The table below lists the band gap and effective electron mass of 15 crystals that contain gallium, as I calculated them with PBEsol in GPAW 26.7.0. The crystal structures come from an earlier relaxation with r2SCAN. The mean atomic mass in the table is not a calculated result. It follows from the formula.

| crystal | band gap (eV) | electron mass (mₑ) | mean atomic mass (u) |
|---|---|---|---|
| YScGa2N4 (I-4) | 2.477 | 0.614 | 41 |
| YAlGa2N4 (I-4) | 2.018 | 0.252 | 39 |
| AlGaIn2O6 (Cm) | 1.763 | 0.222 | 42 |
| LiGaTe2 (I-42d) | 1.690 | 0.223 | 83 |
| YGa2InN4 (I-4) | 1.326 | 0.198 | 50 |
| AlGa2In2P5 (C2) | 1.294 | 0.126 | 55 |
| NbGaCl6 (R-3) | 1.142 | 0.701 | 47 |
| Al2Ga4As5P (P1) | 1.068 | 0.143 | 62 |
| AlGa2As3 (Cc) | 0.917 | 0.060 | 65 |
| Al2Ga2SbAs2P (Ama2) | 0.703 | 0.146 | 62 |
| GaCuSeS (P-4) | 0.437 | 0.071 | 61 |
| Ga2CuAuS4 (I-4) | 0.341 | 0.073 | 66 |
| AlGaTe2 (I4/mcm) | 0.336 | 0.395 | 88 |
| GaInN2 (P3m1) | 0.308 | 0.051 | 53 |
| AlGaIn4As3P3 (Cm) | 0.295 | 0.036 | 73 |

I find that a larger effective electron mass usually goes with a larger band gap here. The tendency does not hold for AlGaTe2 and AlGa2In2P5. The effective electron mass of AlGaTe2 is larger (0.395 mₑ against 0.126 mₑ), but its band gap (0.336 eV) is smaller than that of AlGa2In2P5 (1.294 eV). Of the crystals listed, NbGaCl6 has the largest effective electron mass (0.701 mₑ) and AlGaIn4As3P3 the smallest effective electron mass (0.036 mₑ). Calculations of this kind do not show whether all of these crystals can be made, and some of them exist only on paper.